# Point defects in crystals that contain selenium: defect formation energy and gap between filled and empty levels

For 11 point defects in crystals that contain selenium, we calculated the defect formation energy and gap between filled and empty levels with PBE+D3(BJ) in GPAW, and the results are listed in the table.

| crystal | crystal structure | defect | defect formation energy (eV) | gap between filled and empty levels (eV) |
|---|---|---|---|---|
| HfSeS | Cm | Se vacancy (site 3 of 3), cell of 26 atoms | 3.477 | 0.000 |
| GaIn3Se3S | P3m1 | S vacancy, cell of 31 atoms | 2.884 | 0.429 |
| Al3Ga5Se8 | P3m1 | Se vacancy (site 6 of 8), cell of 47 atoms | 2.783 | 0.650 |
| Ga8Se5S3 | P3m1 | Se vacancy (site 5 of 5), cell of 47 atoms | 2.558 | 0.497 |
| ZnPbTeSe | R3m | Se vacancy, cell of 27 atoms | 1.709 | 0.325 |
| Ga2TeSe | P3m1 | Cu interstitial, cell of 49 atoms | 1.435 | 0.000 |
| Sb4Te3Se3 | Pm | Se-on-Sb antisite (next to 4 Se and 2 Te), cell of 40 atoms | 1.080 | 0.000 |
| Hf2Se3S | P-3m1 | Se-on-S antisite, cell of 36 atoms | 0.552 | 0.244 |
| BiSbTe2Se | R3m | Sb-on-Bi antisite, +2.4% biaxial strain in the (0001) plane, cell of 35 atoms | 0.308 | 0.113 |
| Ga5In3Te3Se5 | P3m1 | In-on-Ga antisite (site 2 of 5), cell of 48 atoms | 0.058 | 0.041 |
| WMoSe2S2 | Pm | Mo-on-W antisite (next to 4 S and 2 Se), cell of 24 atoms | −0.248 | 0.745 |

If we sort the table by defect formation energy, the Se vacancy in HfSeS comes out on top with 3.477 eV and the Mo-on-W antisite in WMoSe2S2 at the bottom with −0.248 eV. Sorting the table by defect formation energy does not put the gap between filled and empty levels in any recognisable order.

The defect energies assume neutral defects and atoms exchanged with the pure elements.